Crystals of three elements: calculated minimum direct gap, mean nearest-neighbour distance, formation energy and density

Calculations with PBE in Quantum ESPRESSO 7.5 supply the minimum direct gap, mean nearest-neighbour distance, formation energy and density of the 7 crystals of three elements gathered in the following table.

| crystal | minimum direct gap (eV) | mean nearest-neighbour distance (Å) | formation energy (eV/atom) | density (g/cm³) |
|---|---|---|---|---|
| LiBeP (P4/nmm) | 1.6 | 2.34 | −0.60 | 2.00 |
| TiSi3O8 (C2) | 4.4 | 1.64 | −2.84 | 2.06 |
| TiSi2O6 (C2/c) | 3.5 | 1.66 | −2.85 | 3.06 |
| LiNbS3 (R3c) | 1.0 | 2.36 | −0.94 | 3.31 |
| Ba2SnS4 (Ama2) | 2.4 | 2.61 | −1.46 | 3.98 |
| SrIBr (P4/nmm) | 3.3 | 3.34 | −2.01 | 4.18 |
| ZrHfO4 (I4_1/amd) | 3.5 | 2.20 | −3.40 | 8.36 |

As a rule, the formation energy tends to be lower where the minimum direct gap is larger. An exception appears with TiSi3O8 and ZrHfO4. Although TiSi3O8 has the larger minimum direct gap (4.4 eV against 3.5 eV), its formation energy of −2.84 eV/atom is higher than the −3.40 eV/atom of ZrHfO4. The 3 crystals that contain oxygen have a mean minimum direct gap of 3.8 eV, the others one of 2.1 eV.